## Calculated mean nearest-neighbour distance and basal-plane phonon-limited electron mobility at 300 K of crystals that contain scandium

We ran PBEsol calculations in Quantum ESPRESSO 7.5 for 15 crystals that contain scandium. The table shows the resulting mean nearest-neighbour distance and basal-plane phonon-limited electron mobility at 300 K. For the mobility, the bands were fitted to HSE06 in VASP, and the electron–phonon couplings come from a GGA in Quantum ESPRESSO.

| crystal | mean nearest-neighbour distance (Å) | basal-plane phonon-limited electron mobility at 300 K (cm²/(V s)) |
|---|---|---|
| ScAl2GaN4 (P-42m) | 1.94 | 412.55 |
| ScAlN2 (R3m) | 1.95 | 25.82 |
| ScGa2N3 (I-4m2) | 1.98 | 1084.81 |
| ScGaN2 (R3m) | 1.99 | 896.06 |
| ScAl2GaN4 (R-3m) | 2.08 | 219.11 |
| ScAl2GaN4 (R3m) | 2.08 | 176.65 |
| Sc2AlN3 (I4/mmm) | 2.09 | 614.89 |
| ScInN2 (R3m) | 2.10 | 825.76 |
| ScAlN2 (R-3m) | 2.11 | 504.29 |
| ScAl2InN4 (R-3m) | 2.12 | 227.59 |
| Sc2AlGaN4 (R3m) | 2.14 | 304.91 |
| Sc2AlInN4 (R3m) | 2.18 | 253.53 |
| Sc2InN3 (I4/mmm) | 2.21 | 468.71 |
| ScGaIn2N4 (R-3m) | 2.23 | 501.35 |
| Sc2InN3 (P-3m1) | 2.25 | 201.59 |

There is no clear trend between basal-plane phonon-limited electron mobility at 300 K and mean nearest-neighbour distance among these crystals. These calculations do not show whether all of these crystals can be made. Some exist only on paper.